### Results for crystals of three elements: density and mean nearest-neighbour distance

Calculations with revPBE, carried out in SIESTA, provided the density and mean nearest-neighbour distance of the 17 crystals of three elements given in the table. The mean atomic mass is given for reference and is derived from the chemical formula alone.

| crystal | structure | density (g/cm³) | mean atomic mass (u) | mean nearest-neighbour distance (Å) |
|---|---|---|---|---|
| CaMg4Sc | P-6m2 | 1.91 | 30 | 3.15 |
| CaMg4Zr | P-6m2 | 2.47 | 38 | 3.05 |
| Mg8Ge3Sn | Pm-3m | 3.08 | 44 | 2.84 |
| HfGeO4 | P6_3mc | 3.31 | 53 | 1.80 |
| CaMg4Ta | P-6m2 | 3.53 | 53 | 2.94 |
| NaNbS2 | P6_3/mmc | 4.03 | 45 | 2.61 |
| Ga6AsP5 | P3m1 | 4.05 | 54 | 2.42 |
| AlGa5As6 | Cm | 4.63 | 69 | 2.52 |
| Ga2CdSe4 | I-4 | 4.74 | 81 | 2.53 |
| TiSiGe | F222 | 5.30 | 50 | 2.62 |
| BaTiO3 | R3m | 5.59 | 47 | 2.06 |
| VTl3Se4 | I-43m | 6.27 | 122 | 2.68 |
| LuGaSn | Imma | 8.33 | 121 | 2.92 |
| TaNb3C4 | Imm2 | 8.95 | 63 | 2.28 |
| TaVC | P3m1 | 10.64 | 81 | 2.11 |
| Ta3CN2 | Imm2 | 13.58 | 97 | 2.11 |
| ZnIr2B2 | I4/mmm | 13.65 | 94 | 2.25 |

Of the crystals listed, ZnIr2B2 has the highest density (13.65 g/cm³) and CaMg4Sc the lowest density (1.91 g/cm³). The mean atomic masses and densities in the table are broadly correlated: crystals with a higher mean atomic mass mostly show a higher density. An exception to this trend is Ga6AsP5: its mean atomic mass is higher than that of BaTiO3 (54 u vs 47 u), yet its density is lower (4.05 g/cm³ vs 5.59 g/cm³). The lower density of Ga6AsP5 compared with BaTiO3, despite its heavier atoms, is explained by its larger volume per atom, 22.12 Å³ against 13.85 Å³. When the crystals are divided according to whether they contain carbon, the mean density is 11.06 g/cm³ for the 3 that do and 5.06 g/cm³ for those that do not.